Results for crystals of three elements: maximum atomic spin moments

For 15 crystals of three elements, the maximum atomic spin moments were calculated with PBE, using SIESTA, and the results are collected in the table. The structures used here had been relaxed beforehand with a different method, PBEsol. The mean atomic mass in the table is not a calculated result but follows directly from the formula.

```json
[
  {"crystal": "MnGa2Co (I4/mmm)", "mean atomic mass (u)": 63.3, "max. spin moment of an atom (μB)": 2.85},
  {"crystal": "NiCuPt (half-Heusler)", "mean atomic mass (u)": 105.8, "max. spin moment of an atom (μB)": 0.69},
  {"crystal": "Mn3SO6 (R3)", "mean atomic mass (u)": 29.3, "max. spin moment of an atom (μB)": 4.46},
  {"crystal": "Mn3InN (Pm-3m)", "mean atomic mass (u)": 58.7, "max. spin moment of an atom (μB)": 1.27},
  {"crystal": "CoNiO2 (C2/m)", "mean atomic mass (u)": 37.4, "max. spin moment of an atom (μB)": 2.31},
  {"crystal": "Mn2SO (P2_1/m)", "mean atomic mass (u)": 39.5, "max. spin moment of an atom (μB)": 4.12},
  {"crystal": "VFeC (P3m1)", "mean atomic mass (u)": 39.6, "max. spin moment of an atom (μB)": 1.06},
  {"crystal": "LiMn2O3 (C2/c)", "mean atomic mass (u)": 27.5, "max. spin moment of an atom (μB)": 4.05},
  {"crystal": "Ni2CuAg (Amm2)", "mean atomic mass (u)": 72.2, "max. spin moment of an atom (μB)": 0.25},
  {"crystal": "MnZnS2 (Cm)", "mean atomic mass (u)": 46.1, "max. spin moment of an atom (μB)": 4.14},
  {"crystal": "NaV2O5 (Pmmn)", "mean atomic mass (u)": 25.6, "max. spin moment of an atom (μB)": 0.54},
  {"crystal": "Co3NiIr2 (C2/m)", "mean atomic mass (u)": 103.3, "max. spin moment of an atom (μB)": 1.63},
  {"crystal": "MnHg2S3 (I-4m2)", "mean atomic mass (u)": 92.0, "max. spin moment of an atom (μB)": 4.28},
  {"crystal": "VAsBr (Cmmm)", "mean atomic mass (u)": 68.6, "max. spin moment of an atom (μB)": 1.80},
  {"crystal": "CaTi2Sn2 (P4/nmm)", "mean atomic mass (u)": 74.6, "max. spin moment of an atom (μB)": 1.37}
]
```

No crystal here exceeds Mn3SO6 in maximum atomic spin moment, which reaches 4.46 μB, and none falls below Ni2CuAg, which comes to 0.25 μB. Between the mean atomic mass and the maximum atomic spin moment, no consistent trend can be seen here.